**Calculated density and mean nearest-neighbour distance of crystals that contain phosphorus**

For 12 crystals that contain phosphorus, the density and mean nearest-neighbour distance were calculated in the unnamed code with PBE, and the table collects the results. The mean atomic mass was derived from the formula rather than computed.

| crystal | density (g/cm³) | mean nearest-neighbour distance (Å) | mean atomic mass (u) |
|---|---|---|---|
| Al3GaAs2P2 (R3m) | 3.4 | 2.41 | 45.31 |
| AlInP2 (F-43m) | 3.6 | 2.44 | 50.94 |
| Ga3InP4 (P-43m) | 4.2 | 2.42 | 55.99 |
| Al4In4SbAs3P4 (R3m) | 4.2 | 2.47 | 64.85 |
| Ti5SnP6 (C2/m) | 4.5 | 2.51 | 45.32 |
| Ga4SbAsP2 (Pm) | 4.7 | 2.44 | 67.19 |
| In2AsP (I-42d) | 5.0 | 2.61 | 83.88 |
| Ga6Sb3As2P (P31m) | 5.1 | 2.50 | 80.37 |
| TiNb2Mn3P6 (P-31m) | 5.6 | 2.39 | 48.69 |
| FeMoSbP (Pm) | 8.0 | 2.42 | 76.13 |
| Co2NiPtP2 (P-62m) | 10.0 | 2.27 | 72.26 |
| Pt3P (I-4) | 16.4 | 2.37 | 154.05 |

A higher density tended to go with a higher mean atomic mass. TiNb2Mn3P6 and Al4In4SbAs3P4 went against this. TiNb2Mn3P6 had the higher density, 5.6 g/cm³ against 4.2 g/cm³, but its mean atomic mass, 48.69 u, was lower than the 64.85 u of Al4In4SbAs3P4. With a volume per atom of 25.705 Å³ against 14.430 Å³, Al4In4SbAs3P4 ended up less dense than TiNb2Mn3P6 despite its heavier atoms.